Net spin moments per atom in crystals that contain sodium

This table covers 11 crystals that contain sodium. It gives their net spin moments per atom, calculated with r2SCAN. The program was VASP. Before these calculations, the structures were relaxed with PBE+U. The mass column needs no calculation. The formula fixes it.

| crystal | structure | net moment per atom (μB) | mean atomic mass (u) |
|---|---|---|---|
| Na4NiAuO5 | Cmcm | 0.0 | 38.87 |
| BaNaFeF6 | P-31c | 0.6 | 36.68 |
| Na2Cr3SbO8 | R-3m | 0.0 | 32.27 |
| Na2V3SnO8 | Cc | 0.4 | 31.82 |
| NaMn5F12 | Cmmm | 1.3 | 29.20 |
| NaCoNiF6 | P4_2nm | 0.2 | 28.29 |
| NaMn4F13 | I-4 | 0.9 | 27.21 |
| Na3V2MnO6 | P-1 | 0.0 | 26.82 |
| NaCa3VO6 | R-3c | 0.0 | 26.38 |
| Na2V2MnO7 | P-42_1m | 0.4 | 26.23 |
| NaAlCoF6 | P321 | 0.3 | 24.77 |

There is no clear link between the mean atomic mass and the net spin moment per atom in these data. Split the table. The 6 crystals that contain oxygen average 0.1 μB in net spin moment per atom. The others average 0.7 μB. The mean atomic mass is almost equal for NaMn4F13 (27.21 u) and Na3V2MnO6 (26.82 u). The net spin moment per atom is not: 0.9 μB against 0.0 μB.